Comparing lattice parameter c and volume per atom among crystals of space group P-62m that contain tin

The table below lists the lattice parameter c and volume per atom of 6 crystals of space group P-62m that contain tin. All values were calculated with PBEsol in GPAW.

```
crystal      c (Å)  volume per atom (Å³)
CaCdSn        4.64                 25.49
ScAgSn        4.29                 20.59
YGaSn         4.19                 22.52
ScCdSn        4.15                 22.27
Ti3Co3Si2Sn   3.91                 13.74
Ni6Sn2B       3.03                 12.13
```

Broadly speaking, the lattice parameter c increases with the volume per atom in this set, so that a larger volume per atom generally means a larger lattice parameter c. Not every crystal fits this picture. For YGaSn the volume per atom is 22.52 Å³, which is larger than the 20.59 Å³ of ScAgSn, but for ScAgSn the lattice parameter c is 4.29 Å, and that of YGaSn, 4.19 Å, is smaller.